# Formation energy and Debye temperature of crystals of space group I4/mmm

Calculated values of the formation energy and Debye temperature for 12 crystals of space group I4/mmm are collected in the table. The calculations used PET-OMat-S in UPET.

```
crystal      formation energy (eV/atom)  elastic Debye temperature (K)
Sn2Pb2Te3Se                      −0.368                            173
Li4MgBi3                         −0.328                            190
GdFe2Ge2                         −0.456                            326
FeCo8Se4S4                       −0.315                            371
Hf2RuN3                          −1.142                            455
Cr2Ga                            −0.029                            477
Zr2TaN3                          −1.508                            494
GaIn2N3                           0.222                            506
Ta2Nb2C3                         −0.614                            517
Hf2TiVN4                         −1.576                            545
ZrV2C3                           −0.467                            764
ZrBe12                           −0.186                           1037
```

Looking at the formation energy column, the highest value belongs to GaIn2N3 (0.222 eV/atom) and the lowest to Hf2TiVN4 (−1.576 eV/atom). No clear connection between formation energy and Debye temperature appears among the crystals listed. Averaged over the 4 crystals that contain nitrogen, the formation energy is −1.001 eV/atom, compared with −0.345 eV/atom for the rest.